This table contains 14 crystals of space group I4/mmm with their mean nearest-neighbour distance, density, minimum optical phonon frequency and maximum zone-centre phonon frequency without LO shift, calculated with PET-OMat-S in UPET.

```
crystal   mean nearest-neighbour distance (Å)  density (g/cm³)  min. optical phonon at Γ (cm⁻¹)  max. phonon at Γ, no LO shift (cm⁻¹)
BaCu2As2                               2.6663             6.54                           -25.53                                186.57
Al3Sb                                  2.9001             4.21                           -61.78                                208.94
YScSn                                  3.1075             5.24                            76.21                                218.75
Al3Sn                                  3.0322             4.20                            78.77                                222.33
Ni2W                                   2.5335            13.35                           167.04                                261.05
ZrGa2Fe2                               2.5267             7.37                           111.36                                271.73
TaAl2Co                                2.7084             8.23                           133.21                                330.21
TiAl3                                  2.7149             3.38                           202.84                                340.24
SrIn2Si2                               2.7942             4.94                            63.99                                370.55
Ca2ZnP2                                2.4803             2.64                            65.70                                408.48
In2NiF4                                2.2668             5.05                           -58.27                                415.90
Ba2SnO4                                2.2624             6.34                            84.45                                555.62
Ca2SiO4                                1.9588             3.75                           193.97                                700.97
LuAu2B2C                               1.9588            12.17                           -71.33                               1459.97
```

The largest value of minimum optical phonon frequency belongs to TiAl3 (202.84 cm⁻¹), the smallest to LuAu2B2C (-71.33 cm⁻¹). In this table, density does not follow minimum optical phonon frequency in any clear way. Imaginary phonon frequencies are stored as negative values. If a structure has at least one, it is not stable in the form listed.